# Surface energy and work function calculated for films with (010) faces that contain tin

Calculations with PBEsol in VASP give the surface energy and work function of the 11 films with (010) faces that contain tin listed in the table below.

\begin{tabular}{lrrrr}
\hline
crystal & crystal structure & film & surface energy (J/m²) & work function (eV) \\
\hline
SnPb2TeSe2(010) & Immm & 19.6 Å & 0.4 & 4.0 \\
CuPdSn2(010) & Pnnm & 3.5 Å & 0.9 & 4.3 \\
CdCu2SnO4(010) & C2/m & 8.1 Å & 0.9 & 4.8 \\
AuPdSn8(010) & C222 & 17.3 Å & 0.5 & 4.1 \\
AuSn2Sb2(010) & Aea2 & 6.6 Å & 0.4 & 4.3 \\
Ba2Sn(010) & Pnma & 5.5 Å & 0.4 & 2.1 \\
GeSn2N4(010) & P2\_1/m & 5.0 Å & 1.8 & 5.7 \\
Ag3SnP7(010) & P2\_1/m & 5.5 Å & 0.8 & 5.3 \\
Cu3AuSn4(010) & C2/m & 10.5 Å & 0.9 & 4.4 \\
SiGeSn2(010) & Cm & 8.2 Å & 0.6 & 4.4 \\
In2Sn(010) & C2/m & 5.0 Å & 0.5 & 4.2 \\
\hline
\end{tabular}

- Of all the crystals in the table, GeSn2N4(010) has the largest work function, 5.7 eV, and Ba2Sn(010) the smallest, 2.1 eV.
- Crystals with a larger work function tend to have a higher surface energy as well, though the rule is not without exceptions.
- Exceptions exist, and AuSn2Sb2(010) and AuPdSn8(010) provide one. Although AuSn2Sb2(010) has the larger work function of the two, 4.3 eV against 4.1 eV, its surface energy of 0.4 J/m² is lower than that of AuPdSn8(010), 0.5 J/m².